Crystals of two elements: band gaps

We calculated the band gaps of 9 crystals of two elements with PBE+D3, using GPAW 26.7.0, and collected the results in the table below. The crystal structures were relaxed beforehand with r2SCAN. Unlike the other columns, the mean atomic mass needs no calculation. The formula gives it.

| crystal | structure | mean atomic mass (u) | band gap (eV) |
|---|---|---|---|
| Na3Sb | P6_3/mmc | 47.7 | 0.46 |
| AlN | zinc blende | 20.5 | 3.31 |
| SiC | wurtzite | 20.0 | 2.34 |
| SiO2 | I-42d | 20.0 | 5.94 |
| CdS | wurtzite | 72.2 | 1.17 |
| SiO2 | P6_422 | 20.0 | 5.96 |
| HgS | wurtzite | 116.3 | 0.00 |
| Zn3Bi | I4/mmm | 101.3 | 0.00 |
| Ge15Pb | P3m1 | 81.0 | 0.00 |

On the whole, the mean atomic mass drops as the band gap rises, though not in every case. The tendency does not hold for AlN and SiC. With 3.31 eV, AlN has a larger band gap than SiC (2.34 eV), while its mean atomic mass, 20.5 u, is higher than that of SiC (20.0 u). Crystals that contain silicon (3 of them) average 4.75 eV in band gap, against 0.82 eV for the remainder.